## The lattice parameters a of crystals of space group I-42d that contain sulfur

This table gives the lattice parameters a of 9 crystals of space group I-42d that contain sulfur. The figures were calculated, using PBE within CP2K 2026.2. The mean atomic mass is simply read off from the formula of each crystal, not obtained from the calculations.

```
crystal  a (Å)  mean atomic mass (u)
CuBS2     5.02                 34.62
AlCuS2    5.35                 38.66
LiBS2     5.39                 20.47
AgBS2     5.50                 45.70
SiS2      5.58                 30.74
CuInS2    5.60                 60.62
MnCdS2    5.75                 57.87
AgGaS2    5.79                 60.43
InAgS2    5.96                 71.70
```

- There is a tendency, rather than a strict rule, for a higher mean atomic mass to accompany a larger lattice parameter a.
- One case running against this is CuBS2, whose mean atomic mass (34.62 u) exceeds that of LiBS2 (20.47 u) while its lattice parameter a (5.02 Å) is smaller than that of LiBS2 (5.39 Å).
- The mean lattice parameter a is 5.30 Å among the 3 crystals that contain boron and 5.67 Å among those that do not.
- The lattice parameter a ranges from 5.02 Å for CuBS2 up to 5.96 Å for InAgS2.